**Ionisation energy and minimum direct gap across a set of films with (10-10) faces**

Below, ionisation energy and minimum direct gap for 6 films with (10-10) faces. All of it was calculated in VASP at the PBE+D3 level. Structure relaxation was done first, with PBEsol, and the values here build on those structures.

<table>
<tr><th>crystal</th><th>crystal structure</th><th>film</th><th>ionisation energy (eV)</th><th>minimum direct gap (eV)</th></tr>
<tr><td>Li3N(10-10)</td><td>P6/mmm</td><td>12.5 Å</td><td>2.8</td><td>1.15</td></tr>
<tr><td>CuH(10-10)</td><td>wurtzite</td><td>7.3 Å</td><td>4.3</td><td>1.25</td></tr>
<tr><td>SnC(10-10)</td><td>wurtzite</td><td>15.4 Å, H-capped</td><td>4.4</td><td>1.52</td></tr>
<tr><td>ZnS(10-10)</td><td>wurtzite</td><td>9.8 Å</td><td>5.9</td><td>2.37</td></tr>
<tr><td>AlN(10-10)</td><td>wurtzite</td><td>10.8 Å</td><td>5.7</td><td>2.73</td></tr>
<tr><td>SiC(10-10)</td><td>P6_3mc</td><td>8.0 Å, H-capped</td><td>5.0</td><td>2.75</td></tr>
</table>

As the ionisation energy goes up, the minimum direct gap mostly goes up with it. Take ZnS(10-10) and SiC(10-10): the ionisation energy is higher for ZnS(10-10) (5.9 eV against 5.0 eV), but the minimum direct gap is smaller (2.37 eV against 2.75 eV). SiC(10-10) has the largest minimum direct gap in the table, 2.75 eV, while Li3N(10-10) has the smallest, 1.15 eV.